Below are the mean nearest-neighbour distance and band gap of 10 crystals that contain indium. All values were calculated at the r2SCAN level with VASP 6.6.1.

| crystal | mean nearest-neighbour distance (Å) | band gap (eV) |
|---|---|---|
| LiInSi (half-Heusler) | 2.70 | 0.40 |
| Al3InN4 (Pm) | 1.91 | 2.62 |
| In3SbAs2 (Imm2) | 2.67 | 0.00 |
| AlInBi2 (P3m1) | 2.81 | 0.00 |
| Al2In2Sb3As (Pm) | 2.64 | 0.24 |
| In5BN6 (P31m) | 1.91 | 0.43 |
| Al3In2As4P (Imm2) | 2.48 | 1.57 |
| Li3In (Fm-3m) | 2.88 | 0.00 |
| In2Se3 (R-3m) | 2.81 | 0.00 |
| ZrIn2SnO6 (R32) | 2.09 | 1.57 |

Crystals with a larger mean nearest-neighbour distance tend to have a smaller band gap, although the trend is not strict. One departure from the trend: Al3In2As4P has a larger mean nearest-neighbour distance than In5BN6 (2.48 Å versus 1.91 Å), while its band gap is larger (1.57 eV versus 0.43 eV).